Calculated values of minimum direct gaps are reported here for 16 crystals that contain yttrium. They were obtained with GPAW at the RPBE level. The atomic positions and cell parameters used were those obtained from a previous PBEsol relaxation. The mean atomic mass is fixed by the chemical formula and is therefore not a result of the calculations.

```
crystal,minimum direct gap (eV),mean atomic mass (u)
YTaO4 (P-4m2),2.91,56
Y2O3 (R-3c),4.90,45
YAl3N4 (Pmmm),1.63,28
Y2AlGaO6 (P-6m2),3.43,37
YAlInN3 (P2_1),2.31,45
YPS4 (I-4),2.23,41
YAlN2 (C2),2.30,36
YAlInN3 (Imm2),1.45,45
LaY3O6 (R3),4.77,50
YNbSi2O8 (I-4m2),2.88,30
YVO4 (I4_1/a),2.77,34
YAlN2 (I4_1/amd),1.21,36
Y2Si2O7 (C2/m),5.26,31
LuYSi2O7 (C2),5.17,39
YTaO4 (P2/c),4.47,56
YGaN2 (I4_1/amd),1.69,47
```

No clear relation between the mean atomic mass and the minimum direct gap is apparent in this table. The mean minimum direct gap is 4.06 eV for the 9 crystals that contain oxygen and 1.83 eV for those that do not. The minimum direct gap ranges from 1.21 eV for YAlN2 (I4_1/amd) to 5.26 eV for Y2Si2O7.